## Ionisation energy and minimum direct gap of films that contain oxygen

The table below has 8 films that contain oxygen in it. The columns are ionisation energy and minimum direct gap. None of it is measured. It all comes from PBEsol runs in GPAW 26.7.0.

| crystal | crystal structure | film | ionisation energy (eV) | minimum direct gap (eV) |
|---|---|---|---|---|
| LaTaO4(001) | P2_1/c | 11.5 Å | 5.7 | 3.885 |
| TlSn2SbO6(010) | Amm2 | 8.6 Å | 5.3 | 1.723 |
| Y2HfO5(001) | Cmcm | 5.4 Å | 4.1 | 2.860 |
| CO2(0001) | – | 8 Å, O at the surface | 9.2 | 5.583 |
| Ba2CaB2O6(100) | C2/m | 8.4 Å | 4.1 | 3.089 |
| Y2ScAlO6(11-20) | R-3 | 5.5 Å | 6.1 | 3.789 |
| SrMgO2(001) | Pnma | 16.3 Å | 5.5 | 2.864 |
| TeO2(001) | P4_32_12 | 11.2 Å | 6.1 | 3.042 |

Put the minimum direct gap next to the ionisation energy. Mostly, when one goes up, so does the other. Here's an exception. The minimum direct gap of Ba2CaB2O6(100), 3.089 eV, is larger than the 2.864 eV of SrMgO2(001). Even so, the ionisation energy of Ba2CaB2O6(100) is lower: 4.1 eV, where SrMgO2(001) has 5.5 eV.